**Computed substitution energy and density of states near the Fermi level for point defects in crystals that contain titanium**

Calculated values of substitution energy and density of states near the Fermi level for 8 point defects in crystals that contain titanium are given below. All runs used r2SCAN in VASP.

```
crystal        crystal structure                      defect  substitution energy (eV)  DOS within 0.4 eV of the Fermi level (states/eV per atom)
Ti5Ga4                  P6_3/mcm  Ge-doped, cell of 36 atoms                      -0.6                                                       0.95
TiNbO4                      Pmma  Zr-doped, cell of 24 atoms                      -0.5                                                       0.57
Ti2Sn                   P6_3/mmc  Zr-doped, cell of 36 atoms                      -0.2                                                       0.77
Ti2GaC                  P6_3/mmc  Sn-doped, cell of 32 atoms                      -0.1                                                       0.34
Ti2Al2NiCu2Ir              P-4m2  Zn-doped, cell of 32 atoms                       0.1                                                       0.52
HfTiW2Si4                     Pm  Ge-doped, cell of 32 atoms                       0.6                                                       0.52
Ti4Nb3Al9                 P4/mmm  Mg-doped, cell of 32 atoms                       1.2                                                       0.54
Ti6CN5                      C2/m  Se-doped, cell of 24 atoms                       5.0                                                       0.40
```

The table showed a tendency for the substitution energy to be lower in crystals whose density of states near the Fermi level was higher. Against this tendency, the substitution energy of Mg-doped Ti4Nb3Al9 (1.2 eV) was higher than that of Sn-doped Ti2GaC (-0.1 eV), even though Mg-doped Ti4Nb3Al9 had the higher density of states near the Fermi level (0.54 states/eV per atom against 0.34 states/eV per atom). Of the crystals in the table, Se-doped Ti6CN5 had the highest substitution energy (5.0 eV) and Ge-doped Ti5Ga4 the lowest substitution energy (-0.6 eV). Each defect was neutral, and its energy referred to exchange of atoms with the pure elements.